**Worked example with crystals that contain aluminium and their volume per atom and Debye temperature**

For this exercise we took 8 crystals that contain aluminium and calculated their volume per atom and Debye temperature with revPBE, using SIESTA 5.4.2. The results are in the table.

```
crystal	structure	volume per atom (Å³)	elastic Debye temperature (K)
Al3Sb2As	Imm2	28.4	312.9
Al3SbAs2	Imm2	26.3	345.6
Al3As2P	P3m1	23.1	428.2
YAlN2	P3m1	14.7	449.7
Al2NiCu	P4/mmm	12.8	463.4
AlNi	CsCl type	12.3	499.2
InAlN2	P-4m2	13.4	515.6
Al3P2N	P3m1	17.5	567.7
```

The largest volume per atom in the table belonged to Al3Sb2As, with 28.4 Å³, and the smallest to AlNi, with 12.3 Å³. The Debye temperature and the volume per atom tended to move in opposite directions. Crystals whose Debye temperature was higher mostly had a volume per atom that was smaller.

The trend did not hold for every pair. Al3P2N had the higher Debye temperature (567.7 K against 463.4 K), yet its volume per atom (17.5 Å³) was larger than that of Al2NiCu (12.8 Å³). Among the crystals, 3 contain arsenic. Their mean volume per atom was 25.9 Å³, while the others had a mean volume per atom of 14.1 Å³.